**Calculated Young's modulus and bulk modulus of crystals of space group Cmmm**

The table lists the Young's modulus and bulk modulus of 14 crystals of space group Cmmm, calculated with PET-OMat-S in UPET. The mean atomic mass needs no calculation of the crystal. The formula gives it.

```
crystal     Young's modulus (GPa)  mean atomic mass (u)  bulk modulus (GPa)
MnIr5                       442.8                169.34              240.43
WMoSi4                      380.2                 65.36              208.76
ZrHfTi2N2                   227.1                 65.58              185.90
FeNi7                       245.4                 58.34              183.39
Al4NiPt2Ru                  173.0                 82.23              181.64
AlMo                        194.4                 61.47              173.44
HfW                         120.5                181.17              169.11
Ti6CoNi2W3                  144.5                 84.59              167.19
BiVO4                       149.9                 53.99              146.56
Fe7Ni                       163.5                 56.20              139.18
TaAl6W                      204.2                 65.84              131.13
ReW2S6O3                    143.7                 66.19               92.08
NaCoF4                       63.2                 26.32               49.68
Li2MnCl4                     31.3                 30.09               23.53
```

Where the bulk modulus is higher, the Young's modulus tends to be higher as well. HfW and TaAl6W go against it. Although the bulk modulus of HfW (169.11 GPa) is higher than that of TaAl6W (131.13 GPa), its Young's modulus (120.5 GPa) is lower than the 204.2 GPa of TaAl6W. The highest Young's modulus belongs to MnIr5, at 442.8 GPa, and the lowest Young's modulus to Li2MnCl4, at 31.3 GPa.

Such calculations leave open whether every crystal here can be made. Some exist only on paper.